Here we gather the calculated change in volume per atom, distance to the site's neighbours and maximum gap near the Fermi level of 9 point defects in crystals that contain sulfur. Every value was obtained with rVV10 using the unnamed code.

| crystal | crystal structure | defect | change in volume (%) | mean distance to neighbours (Å) | max. gap near the Fermi level (eV) |
|---|---|---|---|---|---|
| Ge2SeS | Pmn2_1 | I-doped, cell of 32 atoms | 2.13 | 3.017 | 0.842 |
| Ge8Te3Se3S2 | Pm | 6.25% Bi | 0.85 | 2.993 | 0.413 |
| WMo3S8 | P-6m2 | Se-doped, cell of 36 atoms | 0.67 | 2.569 | 0.753 |
| InSbS | C2/m | Se-doped, cell of 36 atoms | 0.50 | 2.736 | 0.634 |
| GaInSeS | P-6m2 | Cl-doped, cell of 32 atoms | 0.12 | 2.615 | 0.366 |
| Hg3Bi2S2Cl8 | C2/m | 16.7% Pb | -0.11 | 2.886 | 2.547 |
| GeS | Pnma | Cu-doped, cell of 32 atoms | -0.39 | 2.234 | 1.204 |
| SnS | Pnma | P-doped, +2.4% biaxial strain in the (100) plane, cell of 32 atoms | -0.90 | 2.718 | 0.861 |
| SnS2 | P6_3mc | 25% Se | -1.60 | 2.594 | 0.625 |

- No clear trend emerges when the maximum gap near the Fermi level is set against the change in volume per atom for the crystals listed here.
- The 3 crystals that contain selenium have a mean maximum gap near the Fermi level of 0.540 eV, compared with 1.104 eV for the remaining ones.
- The two ends of the table in maximum gap near the Fermi level are Hg3Bi2S2Cl8 with 16.7% Pb, with 2.547 eV, and Cl-doped GaInSeS, with 0.366 eV, the former having the largest maximum gap near the Fermi level and the latter the smallest maximum gap near the Fermi level.